### Mean nearest-neighbour distance and Fermi velocity of crystals that contain scandium

For 6 crystals that contain scandium, we calculated the mean nearest-neighbour distance and Fermi velocity with PBE+rVV10L in VASP 6.6.1, and the results are gathered in the table below.

| crystal | structure | mean nearest-neighbour distance (Å) | mean Fermi velocity (×10⁵ m/s) |
|---|---|---|---|
| ScHf | Cmmm | 3.088 | 2.51 |
| ScCd | CsCl type | 3.051 | 3.29 |
| ScAg | CsCl type | 2.962 | 4.41 |
| ScPt | CsCl type | 2.851 | 7.23 |
| ScRu | CsCl type | 2.772 | 5.18 |
| ScCu2 | I4/mmm | 2.679 | 4.96 |

Crystals with a higher Fermi velocity mostly have a smaller mean nearest-neighbour distance, although this is a tendency rather than a strict rule. Not every pair follows this. Although ScPt has a higher Fermi velocity than ScCu2 (7.23 ×10⁵ m/s against 4.96 ×10⁵ m/s), its mean nearest-neighbour distance is larger (2.851 Å against 2.679 Å). For the mean nearest-neighbour distance, the two extremes are ScHf, at 3.088 Å, and ScCu2, at 2.679 Å.